Using the unnamed code with r2SCAN, substitution energy, maximum atomic spin moment, change in volume per atom and maximum gap near the Fermi level were calculated for 9 point defects in crystals that contain gallium. The table gives the results.

```
crystal    crystal structure                      defect  substitution energy (eV)  max. spin moment of an atom (μB)  change in volume (%)  max. gap near the Fermi level (eV)
Ga2S3                     Cc  Sb-doped, cell of 40 atoms                       2.4                              0.32                  2.11                                1.22
AlGaB4N6                  Cm  Sn-doped, cell of 72 atoms                       8.5                              0.19                  1.87                                2.88
Sc3GaO6                  R-3  Cd-doped, cell of 40 atoms                       8.6                              0.11                  1.81                                4.46
ScAlGa4N6                 Cm   C-doped, cell of 36 atoms                       4.3                              0.45                  0.76                                1.33
InGaZnO4                 R3m   N-doped, cell of 28 atoms                       5.3                              0.49                  0.57                                1.40
GaAlSb2                I-42d  Ti-doped, cell of 40 atoms                       0.9                              0.94                  0.53                                0.45
Ga2TeS2               I4_1md  Ge-doped, cell of 30 atoms                       2.0                              0.19                  0.46                                0.84
GaN              zinc blende  Mn-doped, cell of 32 atoms                       1.5                              3.47                  0.38                                1.08
ZnGa2S4                  I-4   N-doped, cell of 35 atoms                       2.7                              0.63                 -1.75                                1.73
```

Between Ti-doped GaAlSb2 (0.9 eV) and Cd-doped Sc3GaO6 (8.6 eV) lies the whole spread of substitution energy in this table. A higher substitution energy tends to come with a larger maximum gap near the Fermi level in this set. C-doped ScAlGa4N6 and N-doped ZnGa2S4 go against this: C-doped ScAlGa4N6 has the higher substitution energy (4.3 eV against 2.7 eV), yet its maximum gap near the Fermi level is smaller, 1.33 eV against 1.73 eV. Mean substitution energy: 2.4 eV for the 3 crystals that contain sulfur, 4.8 eV for all others.